## Electron mean free path at 300 K, basal-plane Drude plasma energy and Fermi velocity for a set of crystals of space group P-3m1

This table gives calculated values of electron mean free path at 300 K, basal-plane Drude plasma energy and Fermi velocity for 12 crystals of space group P-3m1. The calculations were done with PBEsol in the unnamed plane-wave code.

```
crystal  electron mean free path at 300 K (nm)  basal-plane Drude plasma energy (eV)  mean Fermi velocity (×10⁵ m/s)
Ti2Mo                                     2.24                                   3.9                           2.774
HfWC2                                     2.56                                   3.9                           3.940
TiNbC2                                    3.09                                   4.9                           4.775
VWC2                                      3.08                                   5.0                           3.420
CuIr                                      7.04                                   6.4                           4.092
AlCu2Pt                                  15.29                                   7.3                           6.053
CuAgSb2                                   7.07                                   7.3                           7.690
PtRh                                      3.98                                   7.4                           3.294
Nb2W                                      7.17                                   7.8                           5.034
InAg3                                    19.68                                   8.1                          10.698
Ag2AuSb                                   8.09                                   8.2                           9.912
IrRu                                      7.25                                   8.4                           5.404
```

The longest electron mean free path at 300 K in this table is that of InAg3, 19.68 nm, while the shortest is that of Ti2Mo, 2.24 nm. As a rule, crystals with a higher Fermi velocity also have a longer electron mean free path at 300 K, though there are exceptions. Not every pair follows this. The electron mean free path at 300 K of HfWC2 (2.56 nm) is shorter than that of PtRh (3.98 nm), even though HfWC2 has a higher Fermi velocity, 3.940 ×10⁵ m/s against 3.294 ×10⁵ m/s. If we pick out the 3 crystals that contain silver, their average electron mean free path at 300 K is 11.61 nm. For the others, it is 5.74 nm.